## Elastic constant C44 and Poisson's ratio of crystals that contain vanadium

The table below lists the elastic constant C44 and Poisson's ratio of 8 crystals that contain vanadium, as calculated with PET-OMat-S in UPET.

```
crystal	structure	C44 (GPa)	Poisson's ratio
Zr2VCN2	P-3m1	166	0.2388
V3Al2N	P4_132	128	0.2427
VMo4Si2Ge	I4/mcm	95	0.2852
VMn	CsCl type	90	0.2783
Nb3V3Mn2	R3m	61	0.3932
Li2V3MnO8	R3m	29	0.3654
VAu3	Cu3Au type	17	0.4523
VSnBC	P3m1	4	0.3399
```

The extremes of the Poisson's ratio in this set are VAu3, at 0.4523, and Zr2VCN2, at 0.2388, the former being the highest and the latter the lowest. A higher elastic constant C44 is usually accompanied by a lower Poisson's ratio in this table. Not every crystal fits. Nb3V3Mn2 has a higher elastic constant C44 than VSnBC (61 GPa against 4 GPa), but a higher Poisson's ratio (0.3932 against 0.3399).

The calculations say nothing about whether all of these crystals can be prepared, and some of them have so far existed only on paper.